# Crystals of the Cu3Au type that contain gallium: calculated lattice parameter a, density and formation energy

For 8 crystals of the Cu3Au type that contain gallium, the lattice parameter a, density and formation energy given below were computed with VASP at the PBEsol level. The mean atomic mass listed in the table is derived from the composition rather than from the calculations.

\begin{tabular}{lrrrr}
\hline
crystal & mean atomic mass (u) & a (Å) & density (g/cm³) & formation energy (eV/atom) \\
\hline
GaFe3 & 59.3 & 3.5982 & 8.5 & -0.140 \\
ScGa3 & 63.5 & 4.0484 & 6.4 & -0.552 \\
YGa3 & 74.5 & 4.2086 & 6.6 & -0.576 \\
Ga3Rh & 78.0 & 3.8828 & 8.9 & -0.171 \\
Zr3Ga & 85.8 & 4.2961 & 7.2 & -0.377 \\
LaGa3 & 87.0 & 4.3950 & 6.8 & -0.493 \\
Nb3Ga & 87.1 & 4.0576 & 8.7 & -0.152 \\
NdGa3 & 88.4 & 4.2597 & 7.6 & -0.552 \\
\hline
\end{tabular}

- The density ranges from 6.4 g/cm³ for ScGa3 to 8.9 g/cm³ for Ga3Rh.
- In general, the density is higher where the formation energy is higher, although the relation is not strict.
- One departure from the trend concerns GaFe3 and Ga3Rh: the formation energy of GaFe3 is higher (-0.140 eV/atom versus -0.171 eV/atom), yet its density (8.5 g/cm³) is lower than that of Ga3Rh (8.9 g/cm³).
- In the series ScGa3 6.4 g/cm³, YGa3 6.6 g/cm³, LaGa3 6.8 g/cm³, where a single element is replaced by the next member of its group, the density increases at every step.